Calculated electron affinity, ionisation energy, mean nearest-neighbour distance and band gap for films with (11-20) faces

Here I have collected electron affinity, ionisation energy, mean nearest-neighbour distance and band gap for 9 films with (11-20) faces. All values were calculated with PBEsol, using the unnamed code.

| crystal | crystal structure | film | electron affinity (eV) | ionisation energy (eV) | mean nearest-neighbour distance (Å) | band gap (eV) |
|---|---|---|---|---|---|---|
| K4PdPt(11-20) | R-3m | 8.0 Å | 2.32 | 3.087 | 3.182 | 0.765 |
| Hg2Pb3Te5(11-20) | – | 11 Å, Hg at the surface | 4.62 | 4.839 | 2.994 | 0.220 |
| BeCdHgSe3(11-20) | P3m1 | 8.1 Å | 4.33 | 5.687 | 2.397 | 1.358 |
| In4As2PN(11-20) | R3m | 4.1 Å | 3.81 | 5.368 | 2.371 | 1.554 |
| In5P3N2(11-20) | R3m | 5.8 Å | 4.54 | 5.060 | 2.276 | 0.518 |
| CaSnO3(11-20) | R-3 | 11.0 Å | 4.02 | 6.348 | 2.082 | 2.330 |
| CdSnO3(11-20) | R3c | 8.3 Å | 5.80 | 6.573 | 2.055 | 0.773 |
| GaIn3N4(11-20) | R3m | 8.6 Å | 4.75 | 5.216 | 2.033 | 0.467 |
| TiO2(11-20) | P6_222 | 12.4 Å | 4.09 | 7.320 | 1.813 | 3.234 |

The largest mean nearest-neighbour distance in the table belongs to K4PdPt(11-20) (3.182 Å), the smallest to TiO2(11-20) (1.813 Å). There is a tendency for the ionisation energy to go down as the mean nearest-neighbour distance goes up, with some exceptions. For BeCdHgSe3(11-20) and In5P3N2(11-20) the order is different: BeCdHgSe3(11-20) has the larger mean nearest-neighbour distance (2.397 Å versus 2.276 Å), while its ionisation energy (5.687 eV) is higher than that of In5P3N2(11-20) (5.060 eV).